Tabulated density and volume per atom for crystals that contain magnesium

Here we turn to 12 crystals that contain magnesium. Their density and volume per atom, as listed in the table, come from calculations with PET-OMAD-S performed in UPET 0.3.1. The column for mean atomic mass stands apart from the others, being derived from the formula rather than calculated.

```
crystal        structure  density (g/cm³)  mean atomic mass (u)  volume per atom (Å³)
MgHgTe2             P3m1            5.865                   120                  34.0
MgCd2Te2S          I-4m2            4.871                    89                  30.5
MgZnHg2Te2Se2       Pmm2            6.388                   113                  29.4
MgCd2S3            I-4m2            3.988                    58                  24.0
Ba2MgN2           I4/mmm            4.645                    65                  23.4
Mg5Cd3S8            P222            3.183                    45                  23.3
MgZn3Se4            P3m1            4.784                    67                  23.3
LiMgAgSn           F-43m            5.855                    64                  18.3
Mg2Al5            I4/mmm            2.471                    26                  17.6
MgBe                Pmma            1.897                    17                  14.6
MgZn3O4               Pm            4.992                    36                  11.8
MgAlGaO4            Imma            4.393                    26                  10.0
```

- A larger volume per atom generally goes along with a higher mean atomic mass in this table.
- The tendency is not without exceptions. Thus MgCd2S3 has a larger volume per atom than MgZn3Se4 (24.0 Å³ against 23.3 Å³), yet its mean atomic mass is lower: 58 u compared with 67 u.
- The 3 crystals that contain tellurium have a mean volume per atom of 31.3 Å³, compared with 18.5 Å³ for the rest.
- At the upper end of the volume per atom values stands MgHgTe2 with 34.0 Å³. The lower end is held by MgAlGaO4, with 10.0 Å³.